The work function and density of states near the Fermi level of sheets that contain titanium

Calculations with LDA in GPAW provide the work function and density of states near the Fermi level of the 18 sheets that contain titanium gathered in the table below. All structures had first been relaxed with PBE+D3(BJ), and the present calculations were carried out on these relaxed structures.

| crystal | form | work function (eV) | DOS within 0.2 eV of the Fermi level (states/eV per atom) |
|---|---|---|---|
| TiSnS4 | single layer | 6.48 | 0.16 |
| TiSeS | 4 layers | 6.22 | 0.26 |
| TiSnSe2S2 | single layer | 6.12 | 0.18 |
| TiS2 | 5 layers | 6.10 | 0.20 |
| TiSn2Se2S4 | 2 layers | 6.02 | 0.18 |
| TiWSe2S2 | 2 layers | 5.98 | 0.45 |
| TiSnSe4 | single layer | 5.91 | 0.22 |
| ZrTiSnSe6 | 2 layers | 5.78 | 0.19 |
| TiSe2 | parallel, Se over a deeper Se | 5.65 | 0.29 |
| TiPBr | 2 layers | 5.62 | 0.20 |
| ZrHfTiSe6 | single layer | 5.51 | 0.15 |
| TiCl3 | single layer | 5.27 | 0.68 |
| ZrTi2SnTe8 | 3 layers | 5.16 | 0.46 |
| TiTe2 | 5 layers | 5.03 | 0.48 |
| TiBr3 | 2 layers | 5.02 | 0.74 |
| TiVTe4 | 2 layers | 4.94 | 0.66 |
| TiTaTe2S2 | single layer | 4.88 | 0.61 |
| ZrTiBr2 | single layer | 4.32 | 0.60 |

Comparing the work function with the density of states near the Fermi level, one finds that a larger work function goes with a lower density of states near the Fermi level in most of the table. The tendency does not hold everywhere. Compared with ZrHfTiSe6, TiSeS has the larger work function (6.22 eV against 5.51 eV) but a density of states near the Fermi level that is higher, 0.26 states/eV per atom against 0.15 states/eV per atom. Grouping the crystals shows a mean density of states near the Fermi level of 0.24 states/eV per atom for the 8 that contain selenium, set against 0.48 states/eV per atom for all the others. The highest density of states near the Fermi level in the table belongs to TiBr3 and the lowest to ZrHfTiSe6, the two values being 0.74 states/eV per atom and 0.15 states/eV per atom. TiSn2Se2S4, with a work function of 6.02 eV, and TiWSe2S2, with 5.98 eV, are hardly to be told apart by this measure, but their densities of states near the Fermi level, 0.18 states/eV per atom and 0.45 states/eV per atom, are clearly different.